## Values of defect formation energy, maximum atomic spin moment and gap between filled and empty levels in a set of point defects in crystals that contain selenium

We calculated the defect formation energy, maximum atomic spin moment and gap between filled and empty levels of 6 point defects in crystals that contain selenium with PBE, using VASP 6.6.1, and list them in the following table.

```
crystal,crystal structure,defect,defect formation energy (eV),max. spin moment of an atom (μB),gap between filled and empty levels (eV)
Mn2TeSe,Cm,"Se vacancy, cell of 31 atoms",3.836,4.3,0.6
MnGa2Se4,I-42m,"H interstitial, cell of 29 atoms",0.720,4.2,0.6
Tl3AsSe3,R3m,"As-on-Se antisite, cell of 28 atoms",1.590,0.2,0.0
MgZnSeS,P3m1,"H interstitial, cell of 37 atoms",1.797,0.2,0.0
Ga2SeS,–,"Ga-on-Se antisite, sheet, cell of 36 atoms",3.130,0.2,0.0
Ga2TeSe,–,"Ga-on-Se antisite, sheet, cell of 36 atoms",2.508,0.1,0.0
```

The Se vacancy in Mn2TeSe has the highest defect formation energy (3.836 eV) and the H interstitial in MnGa2Se4 the lowest defect formation energy (0.720 eV). Knowing the defect formation energy of a crystal here says little about its maximum atomic spin moment.

Defect energies are for neutral defects, with atoms exchanged with the pure elements.